The table lists the density and minimum direct gap of 15 crystals of three elements, calculated with rev-vdW-DF2 in VASP.

```
crystal,structure,density (g/cm³),minimum direct gap (eV)
MgZnCl4,P-4m2,2.57,3.978
B2AsN,C2,3.19,1.392
TiPbCl6,R3,3.58,1.994
MgGeO3,R-3,4.87,3.953
Ga4TeSe3,P-3m1,5.06,0.424
GeSnO2,Pmc2_1,5.31,1.675
Sn2Se3S,Pc,5.50,0.664
PtSnS4,C2/m,5.80,1.241
MoSeS,P-6m2,5.99,0.828
MgPbSe2,Cm,6.01,0.982
GePbS2,Pmc2_1,6.12,1.250
LaYO3,P3m1,6.14,4.364
PbTiO3,Amm2,8.05,2.273
W4Te7Se,Pm,9.49,0.810
HfPtSi,half-Heusler,11.91,2.103
```

A clear trend of the density with the minimum direct gap is not found for these crystals. The largest minimum direct gap in the table is that of LaYO3, 4.364 eV, and the smallest is that of Ga4TeSe3, 0.424 eV. For the 5 crystals that contain selenium, the mean minimum direct gap is 0.742 eV. The rest have a mean of 2.422 eV.